For 14 crystals that contain sulfur the table gives density, formation energy, mean nearest-neighbour distance and shear modulus, each value calculated at the r2SCAN+D4 level with the unnamed code.

| crystal | density (g/cm³) | formation energy (eV/atom) | mean nearest-neighbour distance (Å) | shear modulus (GPa) |
|---|---|---|---|---|
| Ag3SI (R3) | 6.92 | -0.26 | 2.6252 | 11.88 |
| Na3SI (Pm-3m) | 2.60 | -1.39 | 2.8495 | 13.09 |
| CuInS2 (P6_3/mmc) | 4.48 | -0.57 | 2.2401 | 13.82 |
| Ga2SeS (P-6m2) | 4.49 | -0.75 | 2.3915 | 20.51 |
| Al2GaInS6 (R3) | 3.88 | -1.02 | 2.3979 | 45.60 |
| Na2In3AgS6 (C2/m) | 4.71 | -0.99 | 2.6721 | 32.94 |
| CsS2O6 (R-3m) | 4.91 | -0.76 | 1.8196 | 94.03 |
| K3SI (R3) | 2.15 | -1.44 | 3.1534 | 5.46 |
| In2SeS (P-6m2) | 5.00 | -0.71 | 2.5845 | 15.03 |
| In2SeS (P-3m1) | 5.00 | -0.71 | 2.5845 | 15.14 |
| Al4TeSe2S (P3m1) | 3.42 | -0.74 | 2.4689 | 17.50 |
| Li3SI (R3) | 2.85 | -1.48 | 2.5241 | 17.20 |
| Cs6TeSF2 (Fm-3m) | 4.39 | -1.88 | 3.1025 | 10.56 |
| Al2SeS (P-6m2) | 2.91 | -0.93 | 2.3768 | 18.84 |

Of all the crystals here, the shear modulus is highest for CsS2O6 (94.03 GPa) and lowest for K3SI (5.46 GPa). Looking across the table, a higher shear modulus tends to come with a smaller mean nearest-neighbour distance. The tendency does not hold for every pair. Na2In3AgS6 has the higher shear modulus (32.94 GPa against 13.82 GPa for CuInS2), yet its mean nearest-neighbour distance of 2.6721 Å is larger than that of CuInS2, at 2.2401 Å.

Whether all of these crystals can be made is not something this kind of calculation shows, and some of them exist only on paper.